How crystals of space group I4/mmm that contain nitrogen compare in volume per atom, lattice parameter c and band gap

Each of the 9 crystals of space group I4/mmm that contain nitrogen in this table has its volume per atom, lattice parameter c and band gap from a WC calculation run in SIESTA 5.4.2.

```
crystal,volume per atom (Å³),c (Å),band gap (eV)
Sc2InN3,11.80,13.71,0.467
YSc2N3,12.38,13.81,0.000
Sc2AlN3,10.43,13.00,0.173
Sc2GaN3,10.80,13.21,0.347
Ti2N2O,14.06,9.92,0.551
Y2GaN3,13.24,13.86,0.596
Zr2N2O,17.69,11.06,1.497
Hf2N2O,17.14,10.86,1.819
Sc2BN3,10.29,11.45,0.000
```

Of all the crystals listed, Zr2N2O has the largest volume per atom (17.69 Å³) and Sc2BN3 the smallest volume per atom (10.29 Å³). Sorting the table by band gap reveals a broad trend: crystals with a larger band gap mostly have a larger volume per atom too.

One pair that goes against it is Sc2GaN3 and YSc2N3. Although Sc2GaN3 has the larger band gap, 0.347 eV compared with 0.000 eV, its volume per atom of 10.80 Å³ is smaller than the 12.38 Å³ of YSc2N3. Splitting the table helps: the 3 entries that contain oxygen average 16.30 Å³ in volume per atom, the remaining ones 11.49 Å³. No simple trend in volume per atom appears down the group: Ti2N2O 14.06 Å³, Zr2N2O 17.69 Å³, Hf2N2O 17.14 Å³.